Calculated band gaps of crystals that contain oxygen

I used VASP with HSE06 to calculate the band gaps for 11 crystals that contain oxygen. The table gives the values I obtained. The mean atomic mass in the table is not a result of my calculations. It follows directly from the formula of each crystal.

<table>
<tr><th>crystal</th><th>mean atomic mass (u)</th><th>band gap (eV)</th></tr>
<tr><td>GdO (WC type)</td><td>86.62</td><td>0.0</td></tr>
<tr><td>GdO (zinc blende)</td><td>86.62</td><td>0.0</td></tr>
<tr><td>TaO2 (P4_2/mnm)</td><td>70.98</td><td>0.0</td></tr>
<tr><td>SnO (P6_3/mmc)</td><td>67.35</td><td>0.8</td></tr>
<tr><td>La2O3 (P-62m)</td><td>65.16</td><td>2.8</td></tr>
<tr><td>MgHgO2 (P-4m2)</td><td>64.22</td><td>1.2</td></tr>
<tr><td>In2O3 (R-3c)</td><td>55.53</td><td>2.7</td></tr>
<tr><td>MnO (WC type)</td><td>35.47</td><td>1.3</td></tr>
<tr><td>CaO (rock salt)</td><td>28.04</td><td>5.3</td></tr>
<tr><td>TiO2 (rutile)</td><td>26.62</td><td>3.4</td></tr>
<tr><td>H4CN2O (P-42_1m)</td><td>7.51</td><td>6.6</td></tr>
</table>

In general I found that a higher mean atomic mass goes together with a smaller band gap, but not in every case. I noticed at least one case that does not fit. With 65.16 u, the mean atomic mass of La2O3 is higher than the 35.47 u of MnO, but the band gap of La2O3 is larger, at 2.8 eV against 1.3 eV.